Calculated mean nearest-neighbour distance and minimum direct gap for a set of sheets that contain sulfur

The following table reports calculated values of the mean nearest-neighbour distance and minimum direct gap for 8 sheets that contain sulfur, obtained at the LDA level in CP2K 2026.2.

```
crystal                  form  mean nearest-neighbour distance (Å)  minimum direct gap (eV)
HgSnS2           single layer                               2.5303                     0.43
Pb4SeS3          single layer                               2.7234                     0.75
TiS2                 2 layers                               2.3814                     0.77
Ge4SeS3          single layer                               2.4120                     0.94
GeBiSbS4         single layer                               2.6696                     0.97
Sn4SeS3          single layer                               2.6051                     0.97
In2SeS    parallel, S over Se                               2.5630                     1.32
GaIn5S6          single layer                               2.4358                     2.07
```

Across the table, the minimum direct gap and the mean nearest-neighbour distance appear largely unrelated. The minimum direct gap spans the range from 0.43 eV for HgSnS2 to 2.07 eV for GaIn5S6.